Calculations with PET-MAD-S 1.6, run in UPET, supply the surface energy and mean nearest-neighbour distance of the 8 films that contain niobium in the table.

| crystal | crystal structure | film | surface energy (J/m²) | mean nearest-neighbour distance (Å) |
|---|---|---|---|---|
| TiTaNbC3(11-20) | P3m1 | 9.3 Å | 3.68 | 2.123 |
| NbMo5(100) | P2/m | 8.3 Å | 3.26 | 2.586 |
| NbAl2Ru3(10-10) | P-3m1 | 3.8 Å | 2.97 | 2.518 |
| Ti2NbCN2(10-10) | P-3m1 | 10.6 Å | 2.90 | 2.047 |
| TiNbRu2(110) | Heusler | 6.6 Å | 2.44 | 2.641 |
| TaNbAs2(010) | Imm2 | 6.9 Å | 2.41 | 2.555 |
| Ta2NbSi6(001) | C222 | 19.7 Å | 2.36 | 2.562 |
| NbC(110) | zinc blende | 6.8 Å | 2.25 | 2.030 |

Knowing the mean nearest-neighbour distance of a crystal here tells little about its surface energy. NbMo5(100) and Ta2NbSi6(001) have nearly the same mean nearest-neighbour distance, 2.586 Å and 2.562 Å, but their surface energy differs clearly: 3.26 J/m² against 2.36 J/m².